Here are 8 crystals that contain palladium with their formation energy, volume per atom and density. None of these numbers were measured. They come from rev-vdW-DF2 calculations run in VASP 6.6.1. One column needs no calculation. The mean atomic mass comes straight from the formula.

```
crystal  structure  formation energy (eV/atom)  volume per atom (Å³)  density (g/cm³)  mean atomic mass (u)
PdBr2         C2/c                     -0.5069                  27.0             5.45                  88.7
PdTe2     P6_3/mmc                     -0.1571                  25.7             7.79                 120.5
PdSb4         Ccce                     -0.0711                  25.2             7.81                 118.7
PdTe          R-3m                     -0.2780                  22.8             8.53                 117.0
Pd2Se3S       P2_1                     -0.2802                  20.6             6.47                  80.3
PdSe2    CdI2 type                     -0.3023                  19.9             7.36                  88.1
PdPt3S8       R-3m                     -0.4238                  19.8             6.62                  79.0
NiPdSi2     Pmc2_1                     -0.5046                  13.5             6.81                  55.3
```

In most cases, the crystal with the higher mean atomic mass also has the larger volume per atom. PdSb4 and PdBr2 go against the trend. The mean atomic mass is 118.7 u for PdSb4 and 88.7 u for PdBr2. But the volume per atom is 25.2 Å³ for PdSb4 and 27.0 Å³ for PdBr2, so it is smaller for PdSb4.